The table lists elastic constant C12, elastic constant C33 and transverse speed of sound for 14 crystals that contain selenium. All values were calculated with Stillinger-Weber in LAMMPS 22 Jul 2025.

| crystal | structure | C12 (GPa) | C33 (GPa) | transverse speed of sound (km/s) |
|---|---|---|---|---|
| Cd5Te4Se | R3m | 30.52 | 78 | 1.917 |
| Cd4HgTe4Se | R3m | 31.21 | 77 | 1.789 |
| Cd6TeSe5 | P3m1 | 32.54 | 96 | 2.206 |
| Cd3HgTe2Se2 | P3m1 | 32.77 | 83 | 1.860 |
| Hg5Se4S | I-4m2 | 35.64 | 74 | 1.555 |
| HgCdSe2 | P6_3mc | 37.03 | 91 | 1.875 |
| ZnCd5SeS5 | P31m | 39.18 | 124 | 2.841 |
| ZnCdSe2 | I-42d | 39.97 | 96 | 2.329 |
| Zn3Cd5SeS7 | R3m | 44.13 | 132 | 2.866 |
| ZnSe | R3m | 45.31 | 103 | 2.268 |
| Zn5Se4S | I-4m2 | 45.36 | 104 | 2.435 |
| Zn5CdTe3Se3 | P3m1 | 53.95 | 103 | 2.240 |
| Zn4TeSe2S | P-42m | 56.08 | 113 | 2.550 |
| Zn3CdTe2SeS | P3m1 | 61.28 | 112 | 2.380 |

As a rule, a higher transverse speed of sound goes with a higher elastic constant C33. Some crystals may not follow it. ZnCdSe2 goes against this. Its transverse speed of sound is higher than that of Zn5CdTe3Se3, 2.329 km/s against 2.240 km/s. Yet its elastic constant C33 is lower: 96 GPa against 103 GPa. The 8 crystals that contain zinc have a mean elastic constant C33 of 111 GPa. The others average 83 GPa.